**Mean nearest-neighbour distance, density and formation energy of crystals that contain nitrogen**

This table holds calculated values of mean nearest-neighbour distance, density and formation energy for 9 crystals that contain nitrogen. The calculations used PET-OMat-S and were run in UPET. The mean atomic mass column is computed from the chemical formula alone.

| crystal | mean nearest-neighbour distance (Å) | mean atomic mass (u) | density (g/cm³) | formation energy (eV/atom) |
|---|---|---|---|---|
| TiMoN (R3m) | 2.088 | 53 | 7.1 | -0.8244 |
| Zr2HfCN2 (Immm) | 2.284 | 67 | 9.0 | -1.5741 |
| Al2Ga2As3N (Cm) | 2.214 | 54 | 4.5 | -0.3345 |
| NbFeN2 (P-4m2) | 1.936 | 44 | 6.3 | -0.4411 |
| ZrTaCN (R3m) | 2.241 | 75 | 10.5 | -1.1563 |
| Hf3TiN4 (R-3m) | 2.229 | 80 | 11.9 | -1.7900 |
| Si3Sn3N8 (Pm) | 1.827 | 39 | 4.8 | -0.3326 |
| TiNb2CN2 (I4/mmm) | 2.139 | 46 | 7.0 | -1.0260 |
| CrWN2 (R3) | 2.067 | 66 | 11.8 | -0.4185 |

The mean atomic mass and the mean nearest-neighbour distance tend to move together. Where the mean atomic mass is higher, the mean nearest-neighbour distance is mostly larger too. Compare Hf3TiN4 and Zr2HfCN2: the mean atomic mass is 80 u for Hf3TiN4 and 67 u for Zr2HfCN2, while the mean nearest-neighbour distance is 2.229 Å and 2.284 Å. Against the tendency, the mean nearest-neighbour distance of Hf3TiN4 is smaller.